Below are the density and volume per atom of 10 crystals that contain gallium. None of these numbers are measured. They come from SevenNet-0 calculations done in SevenNet. The mean atomic mass is listed for reference. It is fixed by the formula rather than computed.

```
crystal           density (g/cm³)  volume per atom (Å³)  mean atomic mass (u)
AlGaInSb3 (I4mm)              5.7                  27.8                 96.13
Ga4InSb2As3 (Cm)              5.3                  27.3                 86.20
Al2GaAs3 (Immm)               5.1                  18.8                 58.08
Ga3InP4 (R3m)                 4.2                  22.2                 55.99
GaInN2 (P6_3mc)               6.7                  13.1                 53.14
YScGa2N4 (Cm)                 5.8                  11.7                 41.17
Sc3GaN4 (R-3m)                4.9                  11.0                 32.58
Al5GaP6 (Cm)                  2.6                  20.9                 32.54
GaFeF5 (Immm)                 3.9                  13.3                 31.51
ScGaB2N4 (P-42m)              4.4                   9.1                 24.04
```

In most cases, a crystal whose volume per atom is larger also has a mean atomic mass that is higher. Al5GaP6 and GaInN2 are a case where the trend breaks. Although Al5GaP6 has the larger volume per atom, at 20.9 Å³ versus 13.1 Å³, its mean atomic mass is lower, at 32.54 u versus 53.14 u. GaFeF5 and YScGa2N4 are another exception: GaFeF5 has the larger volume per atom of the two (13.3 Å³ against 11.7 Å³), yet its mean atomic mass is lower, at 31.51 u compared with 41.17 u for YScGa2N4. Splitting the table helps here: the 4 crystals that contain nitrogen average 11.2 Å³ in volume per atom, the others 21.7 Å³. Of all the entries, AlGaInSb3 comes out with the largest volume per atom (27.8 Å³) and ScGaB2N4 with the smallest (9.1 Å³).